This table contains 16 point defects in crystals that contain antimony together with their maximum shift of a host atom and defect formation energy, each calculated with PBEsol as implemented in VASP.

```
crystal,crystal structure,defect,max. shift of a host atom (Å),defect formation energy (eV)
GaInSbN,R3m,"Ga-on-In antisite, cell of 28 atoms",0.21,0.16
Bi3SbTe4SeS,–,"Sb-on-Bi antisite (next to 1 Se and 5 Te), sheet, cell of 20 atoms",0.08,0.22
Li4Ag2BiSb,P4/nmm,"Ag vacancy (next to 8 Li and 4 Sb), cell of 31 atoms",0.18,0.24
BeAuSb,Cmc2_1,"Au-on-Sb antisite, cell of 24 atoms",0.35,0.52
Al2Ga3SbAs4,R3m,"Sb-on-As antisite (site 4 of 4), cell of 30 atoms",0.15,0.76
AlInSbAs,R3m,"As vacancy, cell of 27 atoms",1.96,1.07
Na6BiSb,P-6m2,"Na vacancy (next to 1 Bi, 7 Na and 3 Sb), cell of 23 atoms",0.31,1.26
GaIn2SbAs2,P3m1,"Sb-on-Ga antisite (next to 3 As and 1 Sb), cell of 36 atoms",0.31,1.34
Sb2S3,–,"Sb-on-S antisite (1-fold site), sheet, cell of 30 atoms",0.22,1.35
SrHfSb2Te2,Pmm2,"Sr-on-Te antisite (9-fold site), −0.75% biaxial strain in the (100) plane, cell of 24 atoms",0.38,1.64
SrCd2SbP,P3m1,"Sb-on-Cd antisite (4-fold site), cell of 30 atoms",0.17,1.77
Al3GaSbAs2P,Pm,"Ga-on-P antisite, cell of 32 atoms",0.20,2.42
SrHfNi2Sb2,R3m,"Sr vacancy, cell of 23 atoms",0.07,2.75
Al4GaSb5,Imm2,"Sb interstitial, cell of 31 atoms",2.00,2.75
Al5SbAs4,I-4m2,"Sb interstitial, cell of 31 atoms",1.86,3.58
K3Ca2SbO6,Fddd,"Sb-on-Ca antisite, cell of 24 atoms",0.27,5.52
```

The Sb interstitial in Al4GaSb5 has the largest maximum shift of a host atom of all entries, 2.00 Å, while the Sr vacancy in SrHfNi2Sb2 has the smallest maximum shift of a host atom, 0.07 Å. Within this table, the defect formation energy cannot be inferred from the maximum shift of a host atom. The two show no clear trend. The mean maximum shift of a host atom is 1.23 Å over the 5 entries that contain aluminium and 0.23 Å over all other entries.